### Worked example: band gap and formation energy of crystals that contain hydrogen

In this exercise we look at 15 crystals that contain hydrogen. For each one, the band gap and formation energy were calculated with r2SCAN+D3(BJ), using VASP.

| crystal | band gap (eV) | formation energy (eV/atom) |
|---|---|---|
| H2O (I4_1/amd) | 6.286 | -1.07 |
| H2C7S6 (P-1) | 1.206 | 0.22 |
| TeH8C13 (P2/c) | 2.256 | 0.04 |
| K6ZnCdH10 (I-42m) | 4.059 | -0.30 |
| TeH2C6S2I2 (P-1) | 0.651 | 0.23 |
| H5C9SClO (P-1) | 1.430 | -0.16 |
| H8C13O (P2/c) | 2.706 | -0.09 |
| H8C16O3 (P2_12_12_1) | 3.100 | -0.10 |
| ScHO2 (P6_3/mmc) | 4.220 | -2.81 |
| PH2C8OF3 (P-1) | 1.550 | -0.41 |
| LiH3Se3C (Pna2_1) | 2.214 | -0.08 |
| Te6H2C7 (P-1) | 0.359 | 0.63 |
| LiH3CS3 (Pna2_1) | 2.729 | -0.30 |
| H2C9S2Br2N2 (P-1) | 1.415 | 0.07 |
| H8Se3C16 (P2_12_12_1) | 2.720 | 0.10 |

If we sort by formation energy, Te6H2C7 comes out on top with 0.63 eV/atom and ScHO2 ends up last with -2.81 eV/atom. Here the two properties run against each other: where the band gap is larger, the formation energy is usually lower. An exception appears with H8Se3C16 and H5C9SClO. Although H8Se3C16 has the larger band gap (2.720 eV against 1.430 eV), its formation energy of 0.10 eV/atom is higher than the -0.16 eV/atom of H5C9SClO. If we pick out the 12 crystals that contain carbon, their mean formation energy is 0.01 eV/atom, compared with -1.39 eV/atom for the remaining ones.